### Calculated minimum direct gap and effective hole mass of crystals of two elements

The table lists the minimum direct gap and effective hole mass of 11 crystals of two elements, calculated with r2SCAN+rVV10 in VASP. Mean atomic masses in the table follow from the formulas and are not outputs of the calculations.

| crystal | structure | mean atomic mass (u) | minimum direct gap (eV) | hole mass (mₑ) |
|---|---|---|---|---|
| TiO2 | Pbcn | 27 | 3.001 | 1.07 |
| GeO2 | Pbcn | 35 | 2.644 | 0.92 |
| RuO4 | P-43n | 33 | 2.580 | 3.46 |
| Al4C3 | R-3m | 21 | 2.363 | 0.75 |
| SnO | Pmn2_1 | 67 | 2.328 | 0.74 |
| HgI | I4/mmm | 164 | 2.124 | 0.55 |
| ZrS2 | P6_3mc | 52 | 1.834 | 0.83 |
| Te2C | rutile | 89 | 1.625 | 0.49 |
| Si11Ge | C2 | 32 | 0.837 | 0.21 |
| B2Te3 | R-3c | 81 | 0.552 | 0.34 |
| Si11C | C2 | 27 | 0.538 | 0.25 |

Where the minimum direct gap is larger, the effective hole mass is usually larger too. Take SnO and ZrS2. The minimum direct gap of SnO is larger, 2.328 eV against 1.834 eV, but its effective hole mass, 0.74 mₑ, is smaller than that of ZrS2, 0.83 mₑ.